Crystals of space group Pm-3m: density and mean nearest-neighbour distance

The values of density and mean nearest-neighbour distance in the table come from r2SCAN calculations in VASP 6.6.1 on 8 crystals of space group Pm-3m. The column for mean atomic mass follows directly from each formula and involves no calculation of the crystal.

| crystal | density (g/cm³) | mean atomic mass (u) | mean nearest-neighbour distance (Å) |
|---|---|---|---|
| CeB6 | 4.9 | 29.3 | 1.837 |
| MgCu3O4 | 6.3 | 34.9 | 2.096 |
| ZrV3N4 | 6.4 | 37.5 | 2.131 |
| Ca3GeN | 3.1 | 41.4 | 2.600 |
| LiAlAg2 | 6.7 | 62.4 | 2.709 |
| SnPb3O | 9.8 | 151.3 | 2.733 |
| Al3InSe4 | 4.9 | 64.0 | 2.784 |
| ZnPb3S4 | 6.9 | 101.9 | 2.901 |

- Crystals with a larger mean nearest-neighbour distance mostly have a higher mean atomic mass as well.
- Al3InSe4 and SnPb3O run against this tendency: Al3InSe4 has the larger mean nearest-neighbour distance of the two (2.784 Å against 2.733 Å), yet its mean atomic mass, 64.0 u, is lower than that of SnPb3O, 151.3 u.
- At 2.901 Å, the mean nearest-neighbour distance of ZnPb3S4 exceeds that of every other crystal here, and at 1.837 Å, the mean nearest-neighbour distance of CeB6 falls below all the rest.
- Despite a similar mean nearest-neighbour distance, 2.709 Å for LiAlAg2 and 2.733 Å for SnPb3O, the two differ clearly in the mean atomic mass: 62.4 u against 151.3 u.